The table lists the defect formation energy and outward shift of the neighbours of 14 point defects in crystals that contain aluminium. All values were calculated with PET-MAD-S 1.6 in UPET 0.3.1.

| crystal | crystal structure | defect | defect formation energy (eV) | mean outward shift of neighbours (Å) |
|---|---|---|---|---|
| AlGa3O6 | R3 | Ga-on-Al antisite, cell of 40 atoms | 3.078 | 0.051 |
| Al7Te10 | R32 | Te vacancy (site 1 of 5), cell of 33 atoms | 2.889 | −0.361 |
| AlIn2P3 | P-3m1 | In vacancy, cell of 23 atoms | 2.824 | 0.072 |
| Al5GaSb3P3 | Cm | Ga-on-P antisite (next to 2 Al and 2 Ga), cell of 24 atoms | 2.069 | 0.002 |
| La2MgZn3Al4 | P-4m2 | Zn vacancy (4-fold site), cell of 29 atoms | 1.944 | 0.116 |
| AlGaPN | Pmm2 | P vacancy, −0.5% biaxial strain in the (001) plane, cell of 31 atoms | 1.762 | −0.236 |
| AlGaSbP | R3m | Al vacancy, −2.25% biaxial strain in the (0001) plane, cell of 27 atoms | 1.325 | −0.340 |
| Mg4AlSb | R-3m | Mg vacancy (10-fold site), cell of 23 atoms | 1.302 | −0.033 |
| Al6Cu2Ru | P-3m1 | Cu vacancy, cell of 35 atoms | 1.262 | −0.035 |
| AlCu | C2/m | Cu vacancy (site 3 of 3), cell of 29 atoms | 1.010 | −0.038 |
| AlRhRu | I4mm | Ru vacancy, cell of 26 atoms | 0.865 | 0.001 |
| Al2GaAs2P | P3m1 | Ga-on-Al antisite (next to 1 As and 3 P), cell of 24 atoms | 0.418 | 0.003 |
| MgAl2Ir | Heusler | Mg-on-Al antisite, cell of 32 atoms | 0.384 | 0.039 |
| Al6Cu5Rh | Pmmm | Rh-on-Cu antisite (next to 8 Al and 6 Cu), cell of 24 atoms | −2.211 | −0.002 |

In this table, the defect formation energy says little about the outward shift of the neighbours. The outward shift of the neighbours is largest for the Zn vacancy in La2MgZn3Al4 and smallest for the Te vacancy in Al7Te10. The values are 0.116 Å and −0.361 Å. The Al vacancy in AlGaSbP and the Mg vacancy in Mg4AlSb have nearly the same defect formation energy (1.325 eV and 1.302 eV). Their outward shift of the neighbours differs clearly: −0.340 Å against −0.033 Å. Defect energies refer to neutral defects. Any atom added or removed comes from or goes to its pure element.